## Calculated mean nearest-neighbour distance, density of states near the Fermi level and transverse speed of sound of elemental crystals

Listed below are the mean nearest-neighbour distance, density of states near the Fermi level and transverse speed of sound of 10 elemental crystals, as obtained from calculations at the PBE level with Quantum ESPRESSO.

| crystal | structure | mean nearest-neighbour distance (Å) | DOS within 0.2 eV of the Fermi level (states/eV per atom) | transverse speed of sound (km/s) |
|---|---|---|---|---|
| Ta | bcc | 2.87 | 1.4 | 2.0 |
| Sn | diamond | 2.88 | 0.1 | 2.0 |
| Mg | fcc | 3.20 | 0.5 | 2.9 |
| Au | fcc | 2.94 | 0.3 | 1.0 |
| Co | fcc | 2.49 | 1.2 | 3.4 |
| Ge | Pm-3m | 2.71 | 0.5 | 2.0 |
| Mo | bcc | 2.74 | 0.6 | 3.4 |
| Fe | bcc | 2.46 | 1.0 | 3.2 |
| Fe | fcc | 2.46 | 1.6 | 4.0 |
| Re | fcc | 2.77 | 0.9 | 3.0 |

With a transverse speed of sound of 4.0 km/s, Fe (fcc) stands at the top of the set. Au stands at the bottom, with 1.0 km/s. Crystals with a higher transverse speed of sound tend to have a smaller mean nearest-neighbour distance, although the trend is not without exceptions. One departure from the trend concerns Mg and Ta. With 2.9 km/s against 2.0 km/s, Mg has the higher transverse speed of sound, but its mean nearest-neighbour distance (3.20 Å) is larger than that of Ta (2.87 Å).